## Table of density, mean nearest-neighbour distance and formation energy for crystals that contain silver

The table lists the density, mean nearest-neighbour distance and formation energy of 16 crystals that contain silver, calculated with PBE in VASP 6.6.1. The mean atomic mass does not come from the calculations. It follows directly from the formula.

\begin{tabular}{lrrrrr}
\hline
crystal & structure & density (g/cm³) & mean atomic mass (u) & mean nearest-neighbour distance (Å) & formation energy (eV/atom) \\
\hline
LiTaNbAgO6 & R3 & 6.72 & 48 & 1.9800 & -2.286 \\
TaNbAg2O6 & R-3 & 7.83 & 59 & 2.0947 & -1.938 \\
Al6Co2AgIr3 & P-3m1 & 9.84 & 80 & 2.5419 & -0.654 \\
AgCl & Cmcm & 5.58 & 72 & 2.7320 & -0.410 \\
NiAgPt2Si4 & Pm & 9.18 & 84 & 2.3968 & -0.365 \\
KAgO & half-Heusler & 4.68 & 54 & 2.6578 & -0.359 \\
Ag5PS4Cl2 & Amm2 & 4.81 & 64 & 2.3522 & -0.292 \\
Tl5AgSe3 & P-62m & 7.68 & 152 & 2.9639 & -0.220 \\
RbAgC2N2 & R-3 & 2.46 & 41 & 1.6313 & -0.068 \\
In2CuAg4Au & Pmm2 & 10.47 & 115 & 2.8946 & -0.042 \\
Al3InAg4 & P-6m2 & 7.22 & 78 & 2.8332 & -0.003 \\
AlCu3Ag & R3m & 7.74 & 65 & 2.6108 & 0.004 \\
Ag2P2Te5S & C2 & 5.41 & 95 & 2.5038 & 0.046 \\
AlCo2Ag2As & P3m1 & 7.85 & 73 & 2.4345 & 0.056 \\
InAg2Sn & P-6m2 & 8.42 & 112 & 2.9909 & 0.059 \\
InCoAgSb & Pmn2\_1 & 8.24 & 101 & 2.6299 & 0.097 \\
\hline
\end{tabular}

A larger mean nearest-neighbour distance usually goes with a higher mean atomic mass in this set. One exception is KAgO compared with NiAgPt2Si4. Its mean nearest-neighbour distance is larger (2.6578 Å against 2.3968 Å), while its mean atomic mass is lower (54 u against 84 u). The tendency also fails for AgCl relative to Ag2P2Te5S. The mean nearest-neighbour distance of AgCl is larger, at 2.7320 Å against 2.5038 Å, but its mean atomic mass is lower, at 72 u against 95 u. KAgO and InCoAgSb have nearly the same mean nearest-neighbour distance, 2.6578 Å and 2.6299 Å, but clearly different mean atomic masses, 54 u and 101 u.